**Crystals that contain tantalum: mean nearest-neighbour distance, electron–phonon coupling constant and electron mean free path at 300 K**

The table lists the mean nearest-neighbour distance, electron–phonon coupling constant and electron mean free path at 300 K of 12 crystals that contain tantalum, calculated with r2SCAN in the unnamed code.

```
crystal,mean nearest-neighbour distance (Å),electron–phonon coupling λ,electron mean free path at 300 K (nm)
TiTa3Si2 (Fmm2),2.586,0.432,4
TaW2CN2 (Amm2),2.186,0.710,4
HfTa3Si2 (Fmm2),2.622,0.436,4
Ta2IrW (Heusler),2.771,0.750,3
Ti2TaSi2 (P4/mbm),2.501,0.207,10
TaCu2 (P6/mmm),2.500,0.256,11
TaWSi4 (P4/mmm),2.628,0.196,16
Ta2AlC (R3m),2.341,0.323,11
Ta6CN2 (P-31m),2.159,0.370,7
ZrTaC2 (P4/mmm),2.284,0.705,5
TaMo2 (CdI2 type),2.748,0.247,18
TaGe (P2_13),2.588,0.333,8
```

A longer electron mean free path at 300 K is, for most entries, accompanied by a smaller electron–phonon coupling constant. One exception concerns ZrTaC2 and TiTa3Si2. The electron mean free path at 300 K is longer for ZrTaC2 (5 nm) than for TiTa3Si2 (4 nm), whereas the electron–phonon coupling constant is larger for ZrTaC2 (0.705) than for TiTa3Si2 (0.432). The largest electron–phonon coupling constant in the table belongs to Ta2IrW (0.750), the smallest electron–phonon coupling constant to TaWSi4 (0.196).